## Degree of spin polarisation near the Fermi level, minimum optical phonon frequency and maximum zone-centre phonon frequency without LO shift in crystals that contain aluminium

This table covers 6 crystals that contain aluminium. It gives their degree of spin polarisation near the Fermi level, minimum optical phonon frequency and maximum zone-centre phonon frequency without LO shift, calculated with PBE. The program was the unnamed code.

\begin{tabular}{lrrrr}
\hline
crystal & structure & degree of spin polarisation (\%) & min. optical phonon at Γ (cm⁻¹) & max. phonon at Γ, no LO shift (cm⁻¹) \\
\hline
Al5CoNi4 & P4/m & 2 & 118.67 & 351.73 \\
Al2CoPt & P4/mmm & 22 & 117.40 & 400.62 \\
LaTiAl2O6 & R32 & 100 & -210.91 & 743.91 \\
AlInCuO4 & R3m & 84 & 96.42 & 666.38 \\
TiAl2GaSb4 & P-4m2 & 99 & 34.09 & 308.71 \\
AlFe2Co & P4/mmm & 68 & 187.71 & 356.15 \\
\hline
\end{tabular}

LaTiAl2O6 has the highest degree of spin polarisation near the Fermi level in the table, 100 %. Al5CoNi4 has the lowest degree of spin polarisation near the Fermi level, 2 %. There is a negative tendency. Where the minimum optical phonon frequency is higher, the degree of spin polarisation near the Fermi level is mostly lower. Not every pair fits. For AlFe2Co the minimum optical phonon frequency is 187.71 cm⁻¹ and the degree of spin polarisation near the Fermi level is 68 %. For Al5CoNi4 they are 118.67 cm⁻¹ and 2 %. The degree of spin polarisation near the Fermi level of AlFe2Co is higher, although its minimum optical phonon frequency is higher. In this table a negative frequency stands for an imaginary one. An imaginary frequency means the structure is not stable in this form.